For 18 crystals that contain tellurium, the Young's modulus, transverse speed of sound and volume per atom below were calculated with PET-OMAD-S using UPET. Unlike the other columns, the mean atomic mass comes from the formula alone.

```
crystal             Young's modulus (GPa)  mean atomic mass (u)  transverse speed of sound (km/s)  volume per atom (Å³)
KNaTe (P4/nmm)                         23                 63.23                             1.720                34.149
Hg3TeSeS (Imm2)                        32                140.07                             1.203                29.458
InTlTe2 (I4/mcm)                       33                143.60                             1.307                31.540
MgCd2Te2Se (P3m1)                      36                 97.22                             1.600                31.649
Hg6TeSe3S2 (C2)                        36                136.01                             1.291                28.470
CdHg5Te3S3 (P3m1)                      36                132.86                             1.341                29.775
Mg6TeSe3S2 (C2)                        39                 47.87                             2.157                25.899
Cd3TeSeS (Imm2)                        41                 95.98                             1.640                28.838
CdAg2GeTe4 (I-42m)                     42                113.90                             1.605                31.393
SnTe (R3m)                             56                123.16                             1.811                30.963
SrCaTe2 (P4/mmm)                       58                 95.72                             2.215                33.745
ZnTe (rock salt)                       58                 96.49                             1.757                22.669
GeSn2Te2Se (P-3m1)                     62                107.37                             1.940                27.599
Li8TeS3 (Pm-3m)                        62                 23.28                             3.353                16.756
Zn4Te3S (Cc)                           64                 84.55                             2.118                25.639
Sr2TeS (P4/mmm)                        66                 83.72                             2.443                31.569
Zn4TeO3 (P-43m)                        68                 54.64                             1.998                14.926
Cd8TeSe7 (C2/m)                        75                 98.73                             2.010                22.957
```

- Crystals with a higher transverse speed of sound mostly have a higher Young's modulus.
- Against this, Mg6TeSe3S2 has a higher transverse speed of sound than ZnTe (2.157 km/s against 1.757 km/s) but a lower Young's modulus (39 GPa against 58 GPa).
- Likewise, the transverse speed of sound of Li8TeS3 is higher than that of Cd8TeSe7 (3.353 km/s against 2.010 km/s), while its Young's modulus is lower (62 GPa against 75 GPa).
- Of the crystals, 3 contain mercury. Their mean Young's modulus is 35 GPa, against 52 GPa for the rest.